Using CP2K 2026.2 and LDA, we determined the formation energy and band gap of 6 crystals of space group Fddd. The table summarizes these results. The mean atomic mass was not a result of the calculations but followed from the chemical formula.

```
crystal  formation energy (eV/atom)  mean atomic mass (u)  band gap (eV)
Na2SO4                       -2.061                 20.29           5.14
TiGe2                        -0.490                 64.38           0.00
Na2SeO4                      -1.464                 26.99           3.34
TiSi2                        -0.624                 34.68           0.00
BiOF                         -1.845                 81.33           2.59
VSi2                         -0.513                 35.70           0.00
```

Of the crystals listed, TiGe2 had the highest formation energy (-0.490 eV/atom) and Na2SO4 the lowest (-2.061 eV/atom). Crystals with a larger band gap mostly showed a lower formation energy. The comparison of Na2SeO4 with BiOF ran counter to this: a band gap of 3.34 eV against 2.59 eV came with a formation energy of -1.464 eV/atom against -1.845 eV/atom, so the formation energy of Na2SeO4 was higher.